Computed shear modulus, transverse speed of sound and Poisson's ratio of crystals of space group Fmm2

For 13 crystals of space group Fmm2, shear modulus, transverse speed of sound and Poisson's ratio were calculated with PET-OMAD-S in UPET and are tabulated below.

| crystal | shear modulus (GPa) | transverse speed of sound (km/s) | Poisson's ratio |
|---|---|---|---|
| V3WSi2 | 115.97 | 3.8 | 0.2630 |
| Mg2Zn2Te3Se | 16.70 | 1.9 | 0.3291 |
| Si2GeSn | 27.95 | 2.6 | 0.3024 |
| Zn4Cd2Hg2P4BrCl3 | 14.43 | 1.7 | 0.3279 |
| Pb8Te7Se | 14.28 | 1.3 | 0.3363 |
| Zr3HfGa2 | 51.87 | 2.5 | 0.2849 |
| ZrHf3Ga2 | 56.09 | 2.3 | 0.2811 |
| In8AsP7 | 30.93 | 2.5 | 0.2903 |
| Al8Bi2Sb3As3 | 27.98 | 2.5 | 0.2767 |
| Cs2TeBr3Cl3 | 5.61 | 1.2 | 0.2786 |
| Si3Pb | 25.30 | 2.3 | 0.3114 |
| Cs2Cu2Br3Cl3 | 9.06 | 1.4 | 0.2609 |
| Al4In4Sb7As | 23.45 | 2.2 | 0.2873 |

Among these crystals, V3WSi2 shows the highest transverse speed of sound and Cs2TeBr3Cl3 the lowest, with 3.8 km/s and 1.2 km/s. Transverse speed of sound and shear modulus tend to increase together across the table.

The trend does not hold for Si2GeSn and ZrHf3Ga2: with a higher transverse speed of sound (2.6 km/s against 2.3 km/s), Si2GeSn has a lower shear modulus (27.95 GPa against 56.09 GPa). The 3 crystals that contain chlorine have a mean transverse speed of sound of 1.4 km/s, against 2.4 km/s for the rest.